Using VASP and the LAK method, we computed the band gap, lattice parameter c and formation energy for 13 crystals of space group I-42d, and the table gathers them in one place.

```
crystal  band gap (eV)    c (Å)  formation energy (eV/atom)
GaAuTe2           0.00  12.5281                      -0.330
AlAuTe2           0.63  12.3874                      -0.360
CdPbP2            0.00  12.1571                      -0.012
SiGe2Pb           0.00  11.9094                       0.175
SiGe2Sn           0.74  11.7646                       0.065
CdSnP2            1.04  11.7516                      -0.217
ZnGeAs2           0.66  11.3957                      -0.256
MgGeAs2           1.32  11.3733                      -0.344
CdSiAs2           1.16  11.0828                      -0.200
MgGeP2            2.12  10.8112                      -0.417
MgGeN2            3.37   8.7378                      -0.707
AgBS2             2.78   8.5354                      -0.380
LiBS2             3.18   8.3319                      -0.969
```

There is a general tendency in the table for a larger band gap to go along with a lower formation energy. One exception is SiGe2Sn. Its band gap of 0.74 eV is larger than the 0.00 eV of GaAuTe2, but its formation energy, at 0.065 eV/atom, is higher than that of GaAuTe2, at -0.330 eV/atom.

The highest formation energy belongs to SiGe2Pb (0.175 eV/atom), while LiBS2 has the lowest (-0.969 eV/atom). Along MgGeN2 -0.707 eV/atom, MgGeP2 -0.417 eV/atom, MgGeAs2 -0.344 eV/atom, which differ only in one element taken from successive rows of the same group, the formation energy increases throughout. The 3 crystals that contain silicon have a mean formation energy of 0.013 eV/atom, while the rest average -0.399 eV/atom.